Scope: 8 crystals of two elements. Quantities: density, Fermi velocity and density of states near the Fermi level. All were calculated with r2SCAN+D4 in VASP 6.6.1.

```
crystal    structure  density (g/cm³)  mean Fermi velocity (×10⁵ m/s)  DOS within 0.2 eV of the Fermi level (states/eV per atom)
LaHg2         P6/mmm             11.4                            5.33                                                      0.712
Al3Cu     Cu3Au type              4.1                           12.48                                                      0.342
InAg          P4/mmm              9.2                           12.22                                                      0.324
LaCu2         P6/mmm              7.2                            5.71                                                      0.583
InSe     zinc blende              4.7                            4.87                                                      0.585
Al3Cu         P4/mmm              4.2                           10.58                                                      0.282
InSe       NiAs type              6.4                            8.07                                                      0.311
Ca3Ga          Fm-3m              2.6                            3.90                                                      0.678
```

There is no clear trend between the density and the density of states near the Fermi level here. LaHg2 has the highest density in the table, at 11.4 g/cm³. Ca3Ga has the lowest, at 2.6 g/cm³.